## Computed density of states near the Fermi level, electron mean free path at 300 K, electron–phonon coupling constant and basal-plane phonon-limited resistivity at 300 K for crystals that contain niobium

Calculated with r2SCAN in the unnamed code, the density of states near the Fermi level, electron mean free path at 300 K, electron–phonon coupling constant and basal-plane phonon-limited resistivity at 300 K of 8 crystals that contain niobium are summarized in the following table.

| crystal | structure | DOS within 0.2 eV of the Fermi level (states/eV per atom) | electron mean free path at 300 K (nm) | electron–phonon coupling λ | basal-plane phonon-limited resistivity at 300 K (μΩ cm) |
|---|---|---|---|---|---|
| KSrNb2O6 | P4/mmm | 0.180 | 15.83 | 0.194 | 14.4 |
| TiNbN | P3m1 | 0.266 | 9.44 | 0.243 | 39.6 |
| TiNbC2 | P-3m1 | 0.327 | 2.95 | 0.988 | 47.7 |
| NbAlRu2 | P4/mmm | 0.269 | 24.88 | 0.278 | 11.2 |
| TiNbAlC | P-3m1 | 0.285 | 12.05 | 0.198 | 14.3 |
| NbN | P-62m | 0.126 | 27.01 | 0.129 | 14.0 |
| Nb2Ru | I4/mmm | 0.858 | 3.95 | 0.960 | 27.6 |
| TiNb2Si2 | P4/mbm | 0.247 | 12.47 | 0.156 | 34.1 |

Nb2Ru shows the highest density of states near the Fermi level in the set, 0.858 states/eV per atom, and NbN the lowest, 0.126 states/eV per atom. Crystals with a larger electron–phonon coupling constant tend to have a higher density of states near the Fermi level as well. Exceptions do occur. KSrNb2O6 has a larger electron–phonon coupling constant than TiNb2Si2 (0.194 against 0.156), yet its density of states near the Fermi level is lower (0.180 states/eV per atom against 0.247 states/eV per atom).